This section turns to 11 point defects in crystals that contain hafnium, whose distance to the site's neighbours and change in volume per atom were computed with r2SCAN as implemented in VASP 6.6.1 and are listed in the table that follows.

| crystal | crystal structure | defect | mean distance to neighbours (Å) | change in volume (%) |
|---|---|---|---|---|
| ZrHfGe2S2 | P4mm | 25% Si | 2.685 | -1.1 |
| ZrHfTi2O8 | Imm2 | 25% Al | 1.953 | -1.1 |
| ZrHfC2 | P4/mmm | 12.5% O | 2.365 | -1.0 |
| Hf2NbVC4 | Pmmm | 6.25% N | 2.276 | -0.3 |
| Hf2WMoO10 | Cm | Zr-doped, cell of 28 atoms | 2.132 | 0.2 |
| HfTiS4 | Pc | P-doped, cell of 24 atoms | 2.525 | 0.3 |
| Hf4CN3 | Cmmm | 6.25% Zr | 2.304 | 0.3 |
| Hf2Ag | I4/mmm | 25% Sc | 3.083 | 0.6 |
| SrHfO3 | Imma | 16.7% F | 2.230 | 2.2 |
| HfTi2Si3C6 | P31m | 16.7% B | 2.089 | 2.5 |
| HfSi2N4 | Imma | 12.5% Sb | 2.111 | 7.4 |

The change in volume per atom offers little guidance as to the distance to the site's neighbours here, since the two show no clear connection across the table.